Table of volume per atom and lattice parameter c for crystals of space group P-62m

The table below lists the volume per atom and lattice parameter c of 10 crystals of space group P-62m, calculated with EAM in LAMMPS.

```json
[
  {"crystal": "Zr3Al3NiCu2", "volume per atom (Å³)": 16.5, "c (Å)": 4.173},
  {"crystal": "AlAg5", "volume per atom (Å³)": 17.1, "c (Å)": 4.791},
  {"crystal": "FeCo5", "volume per atom (Å³)": 11.2, "c (Å)": 4.081},
  {"crystal": "Pt5Mo", "volume per atom (Å³)": 15.4, "c (Å)": 4.676},
  {"crystal": "Mg5Pb", "volume per atom (Å³)": 23.6, "c (Å)": 5.238},
  {"crystal": "TiAl5", "volume per atom (Å³)": 16.9, "c (Å)": 4.796},
  {"crystal": "Ti5Al", "volume per atom (Å³)": 17.3, "c (Å)": 4.715},
  {"crystal": "Pd5Mo", "volume per atom (Å³)": 15.4, "c (Å)": 4.595},
  {"crystal": "ZrTi5", "volume per atom (Å³)": 18.6, "c (Å)": 4.824},
  {"crystal": "Ti5Ta", "volume per atom (Å³)": 17.8, "c (Å)": 4.767}
]
```

In general, the volume per atom tends to be larger where the lattice parameter c is larger, though not in every case. TiAl5 goes against this trend. Its lattice parameter c is larger than that of Ti5Al, 4.796 Å against 4.715 Å. Yet its volume per atom is smaller, 16.9 Å³ against 17.3 Å³.